The following table gives calculated values for 9 films with (10-10) faces. The work function and surface energy were computed with PBE, and all runs were performed with VASP 6.6.1.

| crystal | crystal structure | film | work function (eV) | surface energy (J/m²) |
|---|---|---|---|---|
| CuAuGe2(10-10) | P-3m1 | 6.9 Å | 4.28 | 0.584 |
| NiPdBi2(10-10) | P-3m1 | 14.7 Å | 4.14 | 0.643 |
| Co3Mo(10-10) | P6_3/mmc | 4.4 Å | 4.60 | 2.686 |
| CrTe(10-10) | NiAs type | 7.1 Å | 4.47 | 0.385 |
| Zn(10-10) | hcp | 13.7 Å | 4.20 | 0.638 |
| In3Ag2(10-10) | P-3m1 | 4.1 Å | 3.82 | 0.607 |
| GaSe(10-10) | NiAs type | 13.0 Å | 4.82 | 0.289 |
| Ru(10-10) | hcp | 9.4 Å | 4.76 | 2.983 |
| Ti(10-10) | P6/mmm | 14.5 Å | 3.48 | 2.387 |

The highest surface energy in the table belongs to Ru(10-10) (2.983 J/m²), the lowest to GaSe(10-10) (0.289 J/m²). The values of surface energy and work function do not appear to be related in any systematic way here.